Change in volume per atom and distance to the site's neighbours for a set of point defects in crystals that contain aluminium

For 11 point defects in crystals that contain aluminium, the change in volume per atom and distance to the site's neighbours were calculated with MACE-MPA-0 using MACE 0.3.16. The results are given below.

```
crystal      crystal structure                      defect  change in volume (%)  mean distance to neighbours (Å)
Al13Os4                   C2/m                    3.85% Cd                  1.17                           2.8841
Al7Cd                     P2/m                    3.57% Zn                 -0.10                           2.8788
Al5CoW2                 P4/mmm  Cd-doped, cell of 32 atoms                  2.08                           2.8408
KEuAl2Au2                   Cm                      25% Li                  2.46                           2.7225
Al2GaIn2As5                R3m  Sn-doped, cell of 30 atoms                 -0.20                           2.6401
AlIn7As6P2                  Pm                    8.33% Ge                  0.09                           2.6354
AlGa3In2Sb6               P3m1   S-doped, cell of 36 atoms                 -1.19                           2.5867
YScAl2N4                  P2/m  Sn-doped, cell of 32 atoms                  0.67                           2.2583
ScAl4InN6                   Cm  Cd-doped, cell of 36 atoms                  2.64                           2.2103
AlN                   wurtzite  Ni-doped, cell of 72 atoms                  0.25                           2.0896
LaYAl2O6                   R32  Ti-doped, cell of 40 atoms                 -0.52                           2.0142
```

In these data, the distance to the site's neighbours gives no clear indication of the change in volume per atom. The change in volume per atom ranges from -1.19 % for S-doped AlGa3In2Sb6 to 2.64 % for Cd-doped ScAl4InN6.